**Crystals of three elements compared by density and volume per atom**

Below are 11 crystals of three elements. Their density and volume per atom were calculated using SevenNet-l3i5 as implemented in SevenNet. The mean atomic mass follows from the formula alone and needs no calculation.

```json
[
  {"crystal": "Si3Ge4Sn", "structure": "Fmm2", "density (g/cm³)": 4.3, "volume per atom (Å³)": 23.6, "mean atomic mass (u)": 62},
  {"crystal": "MgCoO2", "structure": "Pmmm", "density (g/cm³)": 4.9, "volume per atom (Å³)": 9.8, "mean atomic mass (u)": 29},
  {"crystal": "MgCu2O4", "structure": "I4_1/a", "density (g/cm³)": 5.1, "volume per atom (Å³)": 10.0, "mean atomic mass (u)": 31},
  {"crystal": "Sr2SnO4", "structure": "Cmce", "density (g/cm³)": 5.5, "volume per atom (Å³)": 15.4, "mean atomic mass (u)": 51},
  {"crystal": "Sr2In2O5", "structure": "Ima2", "density (g/cm³)": 5.5, "volume per atom (Å³)": 16.2, "mean atomic mass (u)": 54},
  {"crystal": "Ag3SbO4", "structure": "P-43n", "density (g/cm³)": 6.6, "volume per atom (Å³)": 16.0, "mean atomic mass (u)": 64},
  {"crystal": "SnPb2O4", "structure": "P4_2/mbc", "density (g/cm³)": 7.7, "volume per atom (Å³)": 18.3, "mean atomic mass (u)": 85},
  {"crystal": "NiCu4Ag3", "structure": "Cm", "density (g/cm³)": 9.3, "volume per atom (Å³)": 14.2, "mean atomic mass (u)": 80},
  {"crystal": "Ni2SnBi", "structure": "P-6m2", "density (g/cm³)": 10.0, "volume per atom (Å³)": 18.5, "mean atomic mass (u)": 111},
  {"crystal": "HfMoC2", "structure": "R-3m", "density (g/cm³)": 10.8, "volume per atom (Å³)": 11.4, "mean atomic mass (u)": 75},
  {"crystal": "CoPt2Rh", "structure": "C2/m", "density (g/cm³)": 15.9, "volume per atom (Å³)": 14.5, "mean atomic mass (u)": 138}
]
```

Of these crystals, CoPt2Rh has the highest density, at 15.9 g/cm³, whilst Si3Ge4Sn has the lowest density, at 4.3 g/cm³. On the whole, the mean atomic mass is higher where the density is higher. Compare MgCu2O4 and Si3Ge4Sn: 5.1 g/cm³ against 4.3 g/cm³ for the density, but 31 u against 62 u for the mean atomic mass, so the mean atomic mass of MgCu2O4 is lower despite its higher density. Although its atoms are heavier, Si3Ge4Sn is the less dense of the two. Its volume per atom is 23.6 Å³, against 10.0 Å³ for MgCu2O4. The 6 crystals that contain oxygen have a mean density of 5.9 g/cm³, against 10.1 g/cm³ for the rest.